### Crystals of space group P2_1/c: formation energy and band gap

The table below lists formation energy and band gap for 8 crystals of space group P2_1/c, calculated with rev-vdW-DF2 in Quantum ESPRESSO. Unlike the other columns, mean atomic mass follows from the formula alone.

| crystal | formation energy (eV/atom) | mean atomic mass (u) | band gap (eV) |
|---|---|---|---|
| PdPtSe4 | −0.24 | 102.90 | 0.167 |
| PdPtTe4 | −0.25 | 135.32 | 0.000 |
| P2S3 | −0.25 | 31.63 | 2.002 |
| GeSeS | −0.30 | 61.22 | 1.204 |
| Ge2SeS | −0.32 | 64.07 | 0.869 |
| GeSnSe2 | −0.35 | 87.32 | 0.661 |
| AuBr3 | −0.36 | 109.17 | 0.580 |
| PdPtS4 | −0.39 | 71.62 | 0.329 |

P2S3 has the largest band gap, 2.002 eV, and PdPtTe4 the smallest, 0.000 eV. The table shows a tendency for mean atomic mass to be lower where band gap is larger. The tendency does not hold for GeSnSe2 and PdPtS4. With band gap values of 0.661 eV and 0.329 eV, the mean atomic mass of GeSnSe2 is higher: 87.32 u against 71.62 u.